The table lists minimum direct gap and ionisation energy for 9 films that contain lead. All values were calculated with r2SCAN in VASP. All crystal structures come from an earlier relaxation with PBE.

| crystal | crystal structure | film | minimum direct gap (eV) | ionisation energy (eV) |
|---|---|---|---|---|
| PbSbAsO6(11-20) | P312 | 10.4 Å | 2.897 | 7.552 |
| PbSb2O6(11-20) | P-31m | 5.4 Å | 3.060 | 7.255 |
| MgBe2Pb2S5(100) | C2/m | 12.9 Å | 1.829 | 5.589 |
| MgPbO2(100) | P4/nmm | 9.6 Å | 1.798 | 5.138 |
| PbS(10-10) | P6_3mc | 10.7 Å | 1.107 | 5.120 |
| Sn4PbSe5(100) | I4/mmm | 4.3 Å | 1.639 | 4.990 |
| MgPbTeSe(11-20) | R3m | 6.4 Å | 1.029 | 4.819 |
| GePb3C2(11-20) | P3m1 | 4.0 Å | 0.743 | 4.797 |
| Pb6SeS5(010) | C2/m | 19.2 Å | 0.510 | 4.488 |

Sorting by minimum direct gap roughly sorts by ionisation energy too. The crystals with a larger minimum direct gap mostly show a higher ionisation energy. PbSb2O6(11-20) goes against this trend. Its minimum direct gap is larger than that of PbSbAsO6(11-20), 3.060 eV against 2.897 eV. Yet its ionisation energy is lower, 7.255 eV against 7.552 eV. Split the table by whether the crystals contain oxygen. The 3 that do average 6.648 eV in ionisation energy. The rest average 4.967 eV.